Data on ionisation energy and band gap for films with (001) faces

The table lists ionisation energy and band gap for 9 films with (001) faces, calculated with HSE06@PBE in GPAW. The crystal structures were relaxed beforehand with PBEsol.

| crystal | crystal structure | film | ionisation energy (eV) | band gap (eV) |
|---|---|---|---|---|
| SrS(001) | rock salt | 9.0 Å | 5.229 | 3.607 |
| RbF(001) | rock salt | 11.2 Å | 7.445 | 6.778 |
| Na3PS4(001) | I-43m | 17.3 Å | 6.441 | 3.452 |
| Si(001) | diamond | 21.8 Å, H-capped | 5.112 | 1.397 |
| ZrGeO4(001) | I4_1/a | 5.3 Å | 8.716 | 5.472 |
| ZrO2(001) | P4_2/mnm | 4.9 Å | 5.901 | 4.364 |
| ZrHfO4(001) | P2_1 | 10.5 Å | 4.985 | 3.680 |
| KHgSe(001) | – | 7 Å, K at the surface | 3.620 | 1.510 |
| SiO2(001) | P4_32_12 | 7.0 Å | 9.448 | 5.477 |

Of all entries, RbF(001) has the largest band gap, 6.778 eV, and Si(001) the smallest band gap, 1.397 eV. Crystals with a higher ionisation energy tend to have a larger band gap. An exception is Na3PS4(001): its ionisation energy is higher than that of ZrHfO4(001) (6.441 eV against 4.985 eV), but its band gap is smaller (3.452 eV against 3.680 eV).